The table lists the band gap and density of 10 crystals of space group P3m1. All values were calculated with LDA in GPAW 26.7.0. LDA usually gives band gaps that are smaller than measured values. With LDA, calculated volumes tend to be a little smaller than measured. The densities are then a little too high.

```
crystal     band gap (eV)  density (g/cm³)
InAgAu2               0.0           14.424
Hg2SeS                0.0            8.078
Ge2PbTe2Se            0.4            7.306
VMoSiC                0.0            6.773
TaSi3Ge2C2            0.0            6.293
Zn5HgSe6              0.3            6.177
ZnCd2S3               1.1            4.879
AlGaTeSe              0.6            4.772
MgZnSe2               1.6            4.405
Al2GaAs2P             1.2            3.906
```

Among the 3 crystals that contain zinc, the mean band gap is 1.0 eV. Among the others it is 0.3 eV. A larger band gap usually goes with a lower density in this table. Ge2PbTe2Se goes against this. Its band gap is larger than that of TaSi3Ge2C2 (0.4 eV against 0.0 eV). Yet its density is higher (7.306 g/cm³ against 6.293 g/cm³).